Results for films that contain oxygen, ionisation energy, electron affinity and minimum direct gap

Calculated here with HSE06@PBE in GPAW: ionisation energy, electron affinity and minimum direct gap of 8 films that contain oxygen, one row per crystal. For the structures, a prior PBEsol relaxation was used.

| crystal | crystal structure | film | ionisation energy (eV) | electron affinity (eV) | minimum direct gap (eV) |
|---|---|---|---|---|---|
| ZrGeO4(100) | Cmmm | 6.5 Å | 9.2 | 5.829 | 3.396 |
| SiGeO4(001) | P2_1 | 14.0 Å | 9.5 | 4.883 | 4.603 |
| ZnO(001) | rock salt | 6.4 Å | 6.5 | 3.988 | 3.776 |
| MgZnO2(100) | Pmn2_1 | 8.2 Å | 7.2 | 3.289 | 3.943 |
| ZrHfO4(010) | Pc | 5.0 Å | 8.4 | 3.195 | 5.293 |
| ZrO2(001) | I4_1/amd | 8.0 Å | 7.1 | 1.884 | 5.413 |
| AlBiO3(11-20) | R3c | 5.4 Å | 5.7 | 1.882 | 3.789 |
| La2SeO2(11-20) | P-3m1 | 8.1 Å | 4.7 | 1.382 | 3.493 |

Crystals with a higher ionisation energy tend to have a larger electron affinity as well, though not in every case. Not every pair follows the tendency. The ionisation energy of ZrHfO4(010) is higher than that of ZnO(001) (8.4 eV versus 6.5 eV), while its electron affinity of 3.195 eV is smaller than the 3.988 eV of ZnO(001).